### Surface energy and density of states near the Fermi level computed for films with (001) faces

Listed below are 11 films with (001) faces with their surface energy and density of states near the Fermi level, as calculated with PBE in VASP.

```json
[
  {"crystal": "Ti2N(001)", "crystal structure": "I4_1/amd", "film": "4.4 Å", "surface energy (J/m²)": 1.7, "DOS within 0.2 eV of the Fermi level (states/eV per atom)": 0.58},
  {"crystal": "HfN(001)", "crystal structure": "rock salt", "film": "18.2 Å", "surface energy (J/m²)": 1.5, "DOS within 0.2 eV of the Fermi level (states/eV per atom)": 0.30},
  {"crystal": "Fe2N(001)", "crystal structure": "Pbcn", "film": "9.5 Å", "surface energy (J/m²)": 1.6, "DOS within 0.2 eV of the Fermi level (states/eV per atom)": 0.99},
  {"crystal": "TiSe(001)", "crystal structure": "Pnma", "film": "9.4 Å", "surface energy (J/m²)": 1.0, "DOS within 0.2 eV of the Fermi level (states/eV per atom)": 1.17},
  {"crystal": "BaSi(001)", "crystal structure": "Cmcm", "film": "6.2 Å", "surface energy (J/m²)": 0.6, "DOS within 0.2 eV of the Fermi level (states/eV per atom)": 1.13},
  {"crystal": "RhO2(001)", "crystal structure": "rutile", "film": "9.3 Å", "surface energy (J/m²)": 1.9, "DOS within 0.2 eV of the Fermi level (states/eV per atom)": 0.74},
  {"crystal": "Zr2HfN3(001)", "crystal structure": "Immm", "film": "19.4 Å", "surface energy (J/m²)": 2.5, "DOS within 0.2 eV of the Fermi level (states/eV per atom)": 0.42},
  {"crystal": "CaC2(001)", "crystal structure": "Cmcm", "film": "11.9 Å", "surface energy (J/m²)": 1.0, "DOS within 0.2 eV of the Fermi level (states/eV per atom)": 0.23},
  {"crystal": "NiPd(001)", "crystal structure": "Pmmn", "film": "10.8 Å", "surface energy (J/m²)": 1.6, "DOS within 0.2 eV of the Fermi level (states/eV per atom)": 1.66},
  {"crystal": "Mo2C(001)", "crystal structure": "Pbcn", "film": "7.8 Å", "surface energy (J/m²)": 3.2, "DOS within 0.2 eV of the Fermi level (states/eV per atom)": 0.78},
  {"crystal": "Sr2CrO4(001)", "crystal structure": "I4/mmm", "film": "6.4 Å", "surface energy (J/m²)": 0.6, "DOS within 0.2 eV of the Fermi level (states/eV per atom)": 0.46}
]
```

Sorting the crystals by surface energy left their values of density of states near the Fermi level without any clear pattern.